Calculation results for point defects in crystals that contain silicon, maximum gap near the Fermi level and maximum shift of a host atom

The table covers 11 point defects in crystals that contain silicon. Its columns give the maximum gap near the Fermi level and maximum shift of a host atom. Every value comes from a calculation with PBE in the unnamed code.

| crystal | crystal structure | defect | max. gap near the Fermi level (eV) | max. shift of a host atom (Å) |
|---|---|---|---|---|
| ZnAl6SiN8 | Pm | Zn-on-N antisite (site 5 of 6), cell of 32 atoms | 1.4 | 0.4 |
| Zn4SiGeO8 | I-4 | O interstitial, cell of 43 atoms | 1.8 | 0.7 |
| SiGe | Cm | Ge interstitial, cell of 49 atoms | 0.4 | 0.2 |
| Ce2SiSnO8 | I-4m2 | Cu interstitial, cell of 37 atoms | 0.7 | 0.4 |
| SiC | zinc blende | Si vacancy, cell of 53 atoms | 0.6 | 0.2 |
| Si14GeSn | P-4m2 | Si-on-Sn antisite, cell of 64 atoms | 0.4 | 0.2 |
| SiSnC2 | P6_3mc | Si-on-Sn antisite, cell of 32 atoms | 1.1 | 0.2 |
| SiGe3 | R-3m | Si-on-Ge antisite (site 1 of 3), cell of 72 atoms | 0.3 | 0.0 |
| TiSiO4 | P2 | O vacancy (site 6 of 6), cell of 35 atoms | 2.3 | 0.5 |
| SiP | – | P vacancy (site 1 of 3), sheet, cell of 35 atoms | 0.7 | 0.4 |
| SiO2 | P6_322 | O vacancy (site 1 of 2), cell of 35 atoms | 5.3 | 0.6 |

The maximum gap near the Fermi level is largest for the O vacancy in SiO2 and smallest for the Si-on-Ge antisite in SiGe3. The values are 5.3 eV and 0.3 eV. In most pairs of crystals, the one with the larger maximum shift of a host atom also has the larger maximum gap near the Fermi level. Check the Cu interstitial in Ce2SiSnO8 and the Si-on-Sn antisite in SiSnC2 for yourself. The Cu interstitial in Ce2SiSnO8 has the larger maximum shift of a host atom (0.4 Å, against 0.2 Å for the Si-on-Sn antisite in SiSnC2), yet its maximum gap near the Fermi level (0.7 eV) is smaller than that of the Si-on-Sn antisite in SiSnC2 (1.1 eV). The mean maximum gap near the Fermi level is 2.5 eV for the 4 crystals that contain oxygen. It is 0.7 eV for the remaining ones.